The table lists the change in volume per atom, substitution energy and density of states near the Fermi level of 12 lead-doped crystals, calculated with PBEsol in VASP.

| crystal | crystal structure | defect | change in volume (%) | substitution energy (eV) | DOS within 0.4 eV of the Fermi level (states/eV per atom) |
|---|---|---|---|---|---|
| La4Sb3 | I-43d | Pb-doped, cell of 28 atoms | 0.49 | 1.2 | 0.899 |
| Mg3Sc | Cu3Au type | Pb-doped, cell of 32 atoms | −0.07 | −1.0 | 0.819 |
| Nb3Bi | Pm-3n | Pb-doped, cell of 32 atoms | −0.01 | 0.3 | 0.792 |
| Ti2Nb2CN3 | I4/mmm | Pb-doped, cell of 32 atoms | 3.10 | 7.6 | 0.415 |
| ZrHfTi2N4 | I4/mmm | Pb-doped, cell of 32 atoms | 2.89 | 8.7 | 0.390 |
| AuSn | NiAs type | Pb-doped, cell of 32 atoms | 2.50 | 1.4 | 0.368 |
| YAl3 | Cu3Au type | Pb-doped, cell of 32 atoms | 1.82 | 0.7 | 0.335 |
| Al5Co2 | P6_3/mmc | Pb-doped, cell of 28 atoms | 3.65 | 3.3 | 0.315 |
| La2Al6AgAu | P4mm | Pb-doped, cell of 30 atoms | 1.72 | 0.6 | 0.277 |
| AlBSb2 | R3m | Pb-doped, cell of 28 atoms | 1.85 | 1.5 | 0.195 |
| GaInSbAs | P3m1 | Pb-doped, cell of 36 atoms | 2.03 | 0.7 | 0.186 |
| GaB5As3P3 | P3m1 | Pb-doped, cell of 36 atoms | 5.80 | 3.2 | 0.133 |

The change in volume per atom is largest for Pb-doped GaB5As3P3, at 5.80 %, and smallest for Pb-doped Mg3Sc, at −0.07 %. Crystals with a larger change in volume per atom mostly have a higher substitution energy as well. Pb-doped GaB5As3P3 and Pb-doped ZrHfTi2N4 go against this tendency. Pb-doped GaB5As3P3 has the larger change in volume per atom (5.80 % against 2.89 %), yet its substitution energy is lower: 3.2 eV against 8.7 eV.

The defects carry no charge. Atoms removed or added are exchanged with the pure elements.